Calculated density, volume per atom and formation energy for 8 crystals of three elements follow. Method: BLYP, program: VASP. Mean atomic mass is not a calculated result. It follows from the formula.

```
crystal	structure	mean atomic mass (u)	density (g/cm³)	volume per atom (Å³)	formation energy (eV/atom)
Ta5NbC6	P-6	89.1	11.5	12.85	-0.212
HfMo2N	Cmmm	96.1	10.5	15.22	-0.426
V2FeW	Heusler	85.4	10.3	13.73	-0.080
Al4CoNi3	R3	42.9	5.6	12.75	-0.594
MgSnN2	P3m1	42.8	4.7	14.96	-0.250
YSc4N5	I4/mmm	33.9	4.5	12.60	-1.869
Be4Se3S	P-43m	38.1	3.7	17.22	-0.968
Be4SeS3	P-43m	26.4	2.8	15.67	-1.111
```

As a rule, the mean atomic mass is higher in crystals whose formation energy is higher. Compare V2FeW and HfMo2N: formation energy is -0.080 eV/atom and -0.426 eV/atom, mean atomic mass is 85.4 u and 96.1 u. So V2FeW has the higher formation energy but the lower mean atomic mass. V2FeW has the highest formation energy, -0.080 eV/atom. YSc4N5 has the lowest, -1.869 eV/atom.